## Calculated density of states near the Fermi level, change in volume per atom and distance to the site's neighbours of point defects in crystals that contain aluminium

Using r2SCAN in VASP 6.6.1, the density of states near the Fermi level, change in volume per atom and distance to the site's neighbours were calculated for 7 point defects in crystals that contain aluminium, and these values make up the table below.

| crystal | crystal structure | defect | DOS within 0.4 eV of the Fermi level (states/eV per atom) | change in volume (%) | mean distance to neighbours (Å) |
|---|---|---|---|---|---|
| Al2Cu | P-3m1 | Fe-doped, cell of 27 atoms | 0.28 | −0.4 | 2.6865 |
| Zn3Al5 | P2/m | 8.33% Mg | 0.30 | 1.3 | 2.8478 |
| AlAg | P3m1 | Pb-doped, cell of 32 atoms | 0.33 | 2.1 | 2.9808 |
| Al4CuRu | P4/mmm | 3.12% Zn | 0.34 | −0.1 | 2.7551 |
| Al7Co | P2/m | 14.3% Ge | 0.40 | 0.9 | 2.8413 |
| AlNi | CsCl type | 25% Zn | 0.48 | −0.1 | 2.4772 |
| TiAl3 | C2/m | Mn-doped, cell of 24 atoms | 0.54 | −1.1 | 2.8040 |

The change in volume per atom ranges from −1.1 % for Mn-doped TiAl3, which has the smallest change in volume per atom, up to 2.1 % for Pb-doped AlAg, which has the largest change in volume per atom. Crystals with a larger distance to the site's neighbours tend to have a larger change in volume per atom as well, although this is a general tendency and not a strict rule. One exception can be seen when comparing Mn-doped TiAl3 with AlNi with 25% Zn. Although Mn-doped TiAl3 has the larger distance to the site's neighbours (2.8040 Å against 2.4772 Å), its change in volume per atom of −1.1 % is smaller than that of AlNi with 25% Zn, which is −0.1 %.